Table of mean nearest-neighbour distance, work function and density of states near the Fermi level for films with (10-10) faces

This table gives 17 films with (10-10) faces with their mean nearest-neighbour distance, work function and density of states near the Fermi level, calculated in the unnamed code with PBEsol.

| crystal | crystal structure | film | mean nearest-neighbour distance (Å) | work function (eV) | DOS within 0.2 eV of the Fermi level (states/eV per atom) |
|---|---|---|---|---|---|
| ThInNi(10-10) | P-62m | 6.3 Å | 2.7279 | 3.10 | 1.128 |
| ThAlRh(10-10) | P-62m | 6.1 Å | 2.6743 | 2.95 | 0.689 |
| TiCrSb2(10-10) | – | 14 Å, Sb at the surface | 2.7041 | 4.78 | 0.577 |
| Cr2N(10-10) | P-31m | 12.3 Å | 1.8806 | 4.42 | 0.955 |
| TiSe(10-10) | NiAs type | 8.7 Å | 2.4827 | 3.90 | 1.158 |
| TiNbAl2Ru4(10-10) | R-3m | 6.2 Å | 2.4980 | 4.30 | 0.667 |
| CrFe2(10-10) | – | 10 Å, Fe at the surface | 2.3598 | 4.53 | 1.076 |
| Ru2B3(10-10) | P6_3/mmc | 10.0 Å | 2.0040 | 5.12 | 0.330 |
| NbS(10-10) | NiAs type | 11.3 Å | 2.4331 | 4.19 | 0.635 |
| Y2CO(10-10) | R-3m | 4.0 Å | 2.1678 | 3.19 | 0.470 |
| ScCuSi(10-10) | – | 11 Å, Sc at the surface | 2.5307 | 3.22 | 0.318 |
| GeSn2C(10-10) | P6_3mc | 10.1 Å | 2.3080 | 4.55 | 0.505 |
| MoN(10-10) | P6_3/mmc | 7.4 Å | 2.1040 | 4.81 | 0.603 |
| Zr4S3N(10-10) | – | 12 Å, N at the surface | 2.4680 | 2.96 | 0.505 |
| ZrN(10-10) | – | 8 Å, Zr at the surface | 2.2229 | 3.43 | 0.383 |
| Al3CoNi2(10-10) | P-3m1 | 7.0 Å | 2.3723 | 4.49 | 0.589 |
| TaVC2(10-10) | R-3m | 4.4 Å | 2.0150 | 4.13 | 0.728 |

Between density of states near the Fermi level and mean nearest-neighbour distance the table shows no evident link. Crystals that contain chromium (3 of them) average 0.869 states/eV per atom in density of states near the Fermi level. The others average 0.622 states/eV per atom. Density of states near the Fermi level is highest for TiSe(10-10) (1.158 states/eV per atom) and lowest for ScCuSi(10-10) (0.318 states/eV per atom).